Calculations with PBE+U in VASP give the band gap on the k-point mesh, lattice parameter a and maximum atomic spin moment of 14 crystals of space group Imma. The table collects the results. Gaps under 0.1 eV are given as zero. The mean atomic mass in the table was not computed. It is fixed by the chemical formula.

<table>
<tr><th>crystal</th><th>gap on the k-point mesh (eV)</th><th>mean atomic mass (u)</th><th>a (Å)</th><th>max. spin moment of an atom (μB)</th></tr>
<tr><td>CsVCdF6</td><td>2.62</td><td>46</td><td>7.808</td><td>1.9</td></tr>
<tr><td>NaCrSnO4</td><td>2.35</td><td>37</td><td>6.246</td><td>3.0</td></tr>
<tr><td>CrTlCoO4</td><td>0.27</td><td>54</td><td>6.195</td><td>2.9</td></tr>
<tr><td>Li2EuGaF7</td><td>2.07</td><td>34</td><td>7.550</td><td>6.7</td></tr>
<tr><td>KMgMnF6</td><td>2.02</td><td>26</td><td>7.189</td><td>3.8</td></tr>
<tr><td>KCdNiF6</td><td>2.04</td><td>36</td><td>7.217</td><td>1.1</td></tr>
<tr><td>InNiHgO4</td><td>0.00</td><td>63</td><td>6.309</td><td>1.5</td></tr>
<tr><td>RbMnZnF6</td><td>1.84</td><td>36</td><td>7.242</td><td>3.8</td></tr>
<tr><td>RbZnFeF6</td><td>2.98</td><td>36</td><td>7.320</td><td>4.4</td></tr>
<tr><td>RbCrAgF6</td><td>0.00</td><td>40</td><td>7.503</td><td>2.9</td></tr>
<tr><td>RbMnAgF6</td><td>0.00</td><td>40</td><td>7.485</td><td>3.6</td></tr>
<tr><td>KMn2F5</td><td>2.04</td><td>30</td><td>6.344</td><td>4.7</td></tr>
<tr><td>Li2MnCrF7</td><td>2.29</td><td>23</td><td>7.590</td><td>4.7</td></tr>
<tr><td>V2Sb2O7</td><td>0.28</td><td>42</td><td>7.159</td><td>2.7</td></tr>
</table>

The maximum atomic spin moment spans a range from 1.1 μB for KCdNiF6 to 6.7 μB for Li2EuGaF7. The maximum atomic spin moment and the mean atomic mass tend to move in opposite directions. Where the maximum atomic spin moment is larger, the mean atomic mass is mostly lower. Not every pair follows this. CrTlCoO4 has a maximum atomic spin moment of 2.9 μB, and KCdNiF6 one of 1.1 μB. The mean atomic mass of CrTlCoO4 is higher, however, at 54 u compared with 36 u.